Computed Poisson's ratio, Debye temperature and Young's modulus for a set of crystals of space group P-3m1

This section reports the Poisson's ratio, Debye temperature and Young's modulus of 10 crystals of space group P-3m1. The values were calculated with MACE, using MACE-MPA-0.

```
crystal      Poisson's ratio  elastic Debye temperature (K)  Young's modulus (GPa)
LuY                   0.2996                          190.3                   59.6
LaSi2Ge2              0.3901                          205.3                   41.8
Th3HfPd12             0.3298                          281.0                  160.4
LuInCu2O4             0.3628                          312.4                   96.6
CuIr                  0.3239                          338.7                  243.6
Nb6CN2                0.3554                          434.0                  209.2
LaScAl2O6             0.3187                          539.5                  167.2
GdY2N3                0.2083                          544.0                  279.1
Al3Ga4InO12           0.3204                          576.5                  199.2
MgNiO2                0.2409                          716.9                  262.1
```

The Young's moduli range from 41.8 GPa for LaSi2Ge2 to 279.1 GPa for GdY2N3. When the crystals are compared in pairs, the one with the higher Debye temperature usually also has the higher Young's modulus. This does not hold for LaScAl2O6 compared with CuIr. With a higher Debye temperature, 539.5 K versus 338.7 K, LaScAl2O6 nonetheless has a lower Young's modulus, 167.2 GPa versus 243.6 GPa. For LaScAl2O6 and GdY2N3, the Debye temperatures agree closely (539.5 K and 544.0 K), while the Young's modulus is 167.2 GPa for the first and 279.1 GPa for the second.